## Table of work function and density of states near the Fermi level for films that contain nickel

Listed below are 8 films that contain nickel with their work function and density of states near the Fermi level, all calculated with r2SCAN+rVV10 using the unnamed code. Before these calculations, the structures were relaxed with r2SCAN.

| crystal | crystal structure | film | work function (eV) | DOS within 0.2 eV of the Fermi level (states/eV per atom) |
|---|---|---|---|---|
| ThInNi(10-10) | P-62m | 6.3 Å | 3.1 | 1.077 |
| LaNi2P2(100) | I4/mmm | 5.9 Å | 3.9 | 0.798 |
| Y2Ni2Ge(100) | Immm | 4.1 Å | 3.3 | 0.740 |
| Ni3Ag2Sn2(010) | Cm | 6.0 Å | 4.5 | 0.676 |
| InNiPdSb(100) | Pmn2_1 | 3.6 Å | 4.4 | 0.643 |
| Ni3Sn3Bi(010) | Cm | 8.2 Å | 4.6 | 0.639 |
| GaNiPdAs(100) | Pmn2_1 | 3.5 Å | 4.6 | 0.422 |
| NiPt3Si4(010) | P2_1/m | 8.8 Å | 5.0 | 0.337 |

- Crystals with a larger work function tend to have a lower density of states near the Fermi level.
- An exception appears when LaNi2P2(100) is compared with Y2Ni2Ge(100). With a work function of 3.9 eV against 3.3 eV, LaNi2P2(100) has the larger work function, while its density of states near the Fermi level (0.798 states/eV per atom) is higher than that of Y2Ni2Ge(100) (0.740 states/eV per atom).
- The values of work function span from 5.0 eV for NiPt3Si4(010) down to 3.1 eV for ThInNi(10-10).